### Films with (010) faces: calculated mean nearest-neighbour distance and density of states near the Fermi level

For 10 films with (010) faces we collect here the mean nearest-neighbour distance and density of states near the Fermi level, obtained from calculations with r2SCAN in VASP.

| crystal | crystal structure | film | mean nearest-neighbour distance (Å) | DOS within 0.2 eV of the Fermi level (states/eV per atom) |
|---|---|---|---|---|
| Ti2Mo2CN(010) | Imm2 | 6.3 Å | 2.03 | 0.82 |
| Ag2Pd3Sn(010) | C2/m | 6.2 Å | 2.74 | 0.44 |
| ScTi2N3(010) | Immm | 4.3 Å | 2.08 | 0.51 |
| ReW3(010) | Immm | 4.4 Å | 2.57 | 0.74 |
| HfTiSi2(010) | P2_1/m | 3.7 Å | 2.52 | 0.59 |
| W5Mo(010) | Cmmm | 4.5 Å | 2.60 | 0.95 |
| Zr2HfN3(010) | Immm | 6.8 Å | 2.21 | 0.33 |
| PdPtSi2(010) | P2_1/m | 3.6 Å | 2.41 | 0.61 |
| LaAu(010) | Cmcm | 22.7 Å | 3.15 | 0.81 |
| IrRuO4(010) | Cmmm | 6.3 Å | 1.94 | 0.59 |

No clear connection between the density of states near the Fermi level and the mean nearest-neighbour distance emerges from these data. Of the crystals in the table, LaAu(010) has the largest mean nearest-neighbour distance, at 3.15 Å, and IrRuO4(010) the smallest, at 1.94 Å. Compare Ti2Mo2CN(010) and LaAu(010): the density of states near the Fermi level is 0.82 states/eV per atom and 0.81 states/eV per atom, nearly identical, whereas the mean nearest-neighbour distance is 2.03 Å and 3.15 Å.